Point defects in crystals that contain sulfur compared by distance to the site's neighbours and change in volume per atom

This table covers 11 point defects in crystals that contain sulfur. For each, it gives the distance to the site's neighbours and change in volume per atom, calculated with SevenNet-l3i5+D3(BJ) in SevenNet 0.13.0.

| crystal | crystal structure | defect | mean distance to neighbours (Å) | change in volume (%) |
|---|---|---|---|---|
| HfSnS4 | P3m1 | 25% As | 2.802 | 0.746 |
| HfS2 | CdI2 type | 12.5% Ge | 2.773 | -3.561 |
| Ga3InSe2S2 | P3m1 | Pb-doped, cell of 32 atoms | 2.744 | 2.332 |
| GaIn3Se2S2 | P3m1 | P-doped, cell of 32 atoms | 2.508 | 0.393 |
| Zn2TeS | R3m | 7.14% Ga | 2.491 | 1.036 |
| PtSnSeS3 | Pm | Ti-doped, cell of 24 atoms | 2.461 | -2.444 |
| Mo2Se3S | P3m1 | P-doped, cell of 36 atoms | 2.429 | 0.145 |
| WMo3S8 | Pmm2 | P-doped, cell of 24 atoms | 2.415 | -0.067 |
| Ga3InS4 | P3m1 | 8.33% Ge | 2.397 | 0.056 |
| ZnS | P6_3mc | Ti-doped, cell of 32 atoms | 2.363 | 0.911 |
| Zn2SeS | R3m | As-doped, cell of 28 atoms | 2.358 | -0.194 |

HfSnS4 with 25% As has the largest distance to the site's neighbours, 2.802 Å. As-doped Zn2SeS has the smallest distance to the site's neighbours, 2.358 Å. In this table, change in volume per atom and distance to the site's neighbours show no clear relation. For the 3 crystals that contain zinc, the distance to the site's neighbours averages 2.404 Å. The remaining crystals average 2.566 Å.